Formation energy, density and lattice parameter c in a set of crystals of space group Cmm2 that contain oxygen

Listed below are 14 crystals of space group Cmm2 that contain oxygen together with their formation energy, density and lattice parameter c, each obtained from a SevenNet-0 calculation in SevenNet 0.13.0.

```
crystal     formation energy (eV/atom)  density (g/cm³)  c (Å)
TiSiSn2O8                        -2.20            5.604   6.11
ZrHf2TiO8                        -3.37            6.990   6.36
Ca2Eu2As2O                       -1.71            5.322   6.64
ZrHfTi2O8                        -3.24            5.763   6.24
Ti2IrRuO8                        -1.94            6.528   6.04
ZrTi2GeO8                        -2.73            4.817   6.10
Ba3ZrTi2O9                       -3.18            5.803   4.27
TiIr2RuO8                        -1.39            8.376   6.24
TiGeSn2O8                        -2.00            5.905   6.21
HfTi2Pb3O9                       -2.44            8.345   4.37
CuSn2O3                          -1.05            5.398   4.86
HfGeSn2O8                        -2.12            7.183   6.34
SiGeSn2O8                        -1.85            6.054   6.09
HfSiSn2O8                        -2.32            6.959   6.24
```

Of the crystals listed, CuSn2O3 has the highest formation energy, at -1.05 eV/atom, and ZrHf2TiO8 the lowest formation energy, at -3.37 eV/atom. No clear relationship between the density and the formation energy emerges from this table.